The table lists the bulk modulus, minimum optical phonon frequency and lattice parameter a of 7 crystals of space group R3m, calculated with optB88-vdW in SIESTA.

```
crystal	bulk modulus (GPa)	min. optical phonon at Γ (cm⁻¹)	a (Å)
Cd2AsI	29	34	4.53
Zn4TeSe3	60	25	4.12
InBSbP	68	64	3.98
GaInS2	30	51	3.80
Al2SeS	31	73	3.71
AlBP2	101	138	3.58
GaBN2	225	258	2.92
```

Crystals with a higher minimum optical phonon frequency tend to have a smaller lattice parameter a. The trend does not hold for Cd2AsI and Zn4TeSe3. Although the minimum optical phonon frequency of Cd2AsI is higher (34 cm⁻¹ compared with 25 cm⁻¹), its lattice parameter a is larger, at 4.53 Å against 4.12 Å. Values of the minimum optical phonon frequency lie between 25 cm⁻¹, for Zn4TeSe3, and 258 cm⁻¹, for GaBN2. For the 3 crystals that contain boron, the mean minimum optical phonon frequency is 153 cm⁻¹. The remaining crystals average 46 cm⁻¹.